Volume per atom and band gap of crystals that contain gallium

Given below are volume per atom and band gap of 7 crystals that contain gallium, as calculated with LDA using GPAW. The mean atomic mass is not a calculated result. It follows from the formula. Band gaps calculated with LDA are usually smaller than measured ones.

```
crystal            mean atomic mass (u)  volume per atom (Å³)  band gap (eV)
ScGaN2 (R-3m)                        36                10.052          1.352
GaAl3N4 (P3m1)                       26                10.588          3.510
Ga2IrRu (Heusler)                   108                13.243          0.000
GaAgSeS (R3m)                        72                21.143          0.000
Ga4SbP3 (P6_3mc)                     62                21.754          0.546
ScGaAsP (R3m)                        55                23.579          0.659
GaIn3SbAs2P (Pm)                     90                26.628          0.000
```

A larger band gap mostly goes with a lower mean atomic mass here.